For 9 point defects in crystals that contain phosphorus, the maximum shift of a host atom and outward shift of the neighbours come from calculations with r2SCAN in the unnamed plane-wave code. The table collects them.

```
crystal     crystal structure                                               defect  max. shift of a host atom (Å)  mean outward shift of neighbours (Å)
Al4GaP5                  Imm2  P vacancy (next to 3 Al and 1 Ga), cell of 29 atoms                          0.314                                 -0.19
AlGaPN                    R3m                    N-on-P antisite, cell of 52 atoms                          0.285                                 -0.25
Al2AsP                    R3m                   P-on-As antisite, cell of 64 atoms                          0.058                                 -0.06
AlP               zinc blende                          P vacancy, cell of 53 atoms                          0.130                                 -0.13
Al5GaAs2P4               P3m1            P vacancy (site 4 of 4), cell of 35 atoms                          0.437                                 -0.20
BaSnP2O8                 C2/m            O vacancy (site 2 of 3), cell of 35 atoms                          0.311                                 -0.26
Ca3As2P                 P-62m           Ca vacancy (site 2 of 2), cell of 35 atoms                          0.133                                  0.07
Al4Ga3AsP6                R3m  Ga vacancy (next to 3 As and 1 P), cell of 55 atoms                          0.156                                 -0.11
GaInSbP                P222_1                  In-on-Sb antisite, cell of 32 atoms                          0.190                                 -0.03
```

As a tendency, the outward shift of the neighbours is smaller in crystals whose maximum shift of a host atom is larger. Compare the In-on-Sb antisite in GaInSbP with the P vacancy in AlP. The maximum shift of a host atom is 0.190 Å for the In-on-Sb antisite in GaInSbP and 0.130 Å for the P vacancy in AlP. The outward shift of the neighbours is -0.03 Å for the In-on-Sb antisite in GaInSbP and -0.13 Å for the P vacancy in AlP, so it is larger for the crystal with the larger maximum shift of a host atom.

At the top of the range in outward shift of the neighbours is the Ca vacancy in Ca3As2P, with 0.07 Å. At the bottom is the O vacancy in BaSnP2O8, with -0.26 Å. Of the crystals in the table, 4 contain arsenic. They average -0.07 Å in outward shift of the neighbours. The remaining crystals average -0.17 Å.